### Volume per atom, Poisson's ratio, elastic constant C33 and longitudinal speed of sound of crystals that contain aluminium

Calculated values of volume per atom, Poisson's ratio, elastic constant C33 and longitudinal speed of sound are given for 9 crystals that contain aluminium. All calculations were carried out in MACE at the MACE-MPA-0+D3(BJ) level.

```
crystal	structure	volume per atom (Å³)	Poisson's ratio	C33 (GPa)	longitudinal speed of sound (km/s)
Al4GaAs5	I-4	22.80	0.320	115.72	5.78
AlInSe3	R32	22.75	0.368	106.43	4.20
Al2GaInSe6	R3	21.60	0.347	112.46	4.41
AlGaIn3N5	R3m	13.69	0.319	271.09	5.64
Y2AlInN4	R3m	12.50	0.290	364.18	6.99
Y2Al2InN5	R3m	11.61	0.316	397.66	7.08
Al2AsCNO	R-3m	11.41	0.323	299.00	7.99
YScAl2O6	P-3m1	11.10	0.290	272.68	8.40
Sc2Al2InN5	R3m	10.35	0.249	449.86	8.70
```

Among the listed crystals, the volume per atom of Al4GaAs5 is largest and that of Sc2Al2InN5 is smallest, with 22.80 Å³ and 10.35 Å³ respectively. Crystals with a higher longitudinal speed of sound tend to have a smaller volume per atom. One deviation is found for Al4GaAs5 and Al2GaInSe6. The longitudinal speed of sound is 5.78 km/s for Al4GaAs5 and 4.41 km/s for Al2GaInSe6, while the volume per atom is 22.80 Å³ and 21.60 Å³, so the volume per atom of Al4GaAs5 is larger despite its higher longitudinal speed of sound. When the table is divided into the 5 crystals that contain nitrogen and the rest, mean values of the volume per atom of 11.91 Å³ and 19.56 Å³ are found. Calculations like these leave open whether all of the crystals can be made, and some of them exist only on paper.